Crystals that contain zinc: volume per atom, density of states near the Fermi level, Fermi velocity and degree of spin polarisation near the Fermi level

This table lists volume per atom, density of states near the Fermi level, Fermi velocity and degree of spin polarisation near the Fermi level for 6 crystals that contain zinc, all calculated with LDA in GPAW.

| crystal | volume per atom (Å³) | DOS within 0.2 eV of the Fermi level (states/eV per atom) | mean Fermi velocity (×10⁵ m/s) | degree of spin polarisation (%) |
|---|---|---|---|---|
| ZnNiPd2 (Pmm2) | 12.85 | 0.950 | 2.7 | 25 |
| MnZn3 (Cu3Au type) | 12.18 | 0.476 | 4.0 | 14 |
| MnZnO2 (P-6m2) | 11.42 | 0.279 | 3.1 | 21 |
| ZnCo (CsCl type) | 10.95 | 1.442 | 2.2 | 74 |
| ZnFeO2 (P-6m2) | 10.91 | 0.687 | 1.8 | 87 |
| ZnCoO2 (P-6m2) | 10.66 | 0.571 | 1.7 | 69 |

The range of degree of spin polarisation near the Fermi level runs from 14 % for MnZn3 up to 87 % for ZnFeO2. Crystals with a higher Fermi velocity mostly have a lower degree of spin polarisation near the Fermi level. It doesn't hold for ZnCo compared with ZnCoO2. Its Fermi velocity is higher (2.2 ×10⁵ m/s against 1.7 ×10⁵ m/s), yet its degree of spin polarisation near the Fermi level, at 74 %, is higher than that of ZnCoO2, at 69 %.